# Table of surface energy and ionisation energy for films that contain tellurium

Listed below are 13 films that contain tellurium with their surface energy and ionisation energy, calculated in GPAW at the PBEsol level.

| crystal | crystal structure | film | surface energy (J/m²) | ionisation energy (eV) |
|---|---|---|---|---|
| LiTa2AgTe6(010) | C2/m | 5.5 Å | 0.78 | 4.84 |
| Mg3Te2S(11-20) | P-3m1 | 6.0 Å | 0.71 | 4.48 |
| Sc2GeTe4(100) | I-4m2 | 8.8 Å | 0.36 | 4.68 |
| Ge5Te2Se2S(010) | Cm | 8.0 Å | 0.31 | 4.79 |
| MgTe3(100) | P-42_1m | 3.9 Å | 0.30 | 4.88 |
| Ge2SnTe2Se(010) | Cm | 4.2 Å | 0.28 | 4.50 |
| BiSbTe4(010) | C2/m | 9.2 Å | 0.26 | 4.14 |
| SnPbTe2(11-20) | R-3m | 4.5 Å | 0.26 | 4.54 |
| GaInTe5(100) | I-4 | 15.9 Å | 0.24 | 5.38 |
| InTe(101) | I4/mcm | 5.4 Å | 0.22 | 4.67 |
| CdSnPbTe3(11-20) | P3m1 | 4.4 Å | 0.20 | 4.91 |
| LiTeH(110) | Pmc2_1 | 7.4 Å | 0.16 | 5.13 |
| KAlTe2(101) | I4/mcm | 5.3 Å | 0.15 | 4.55 |

No consistent trend connects the surface energy with the ionisation energy here. The ionisation energy is highest for GaInTe5(100), at 5.38 eV, and lowest for BiSbTe4(010), at 4.14 eV.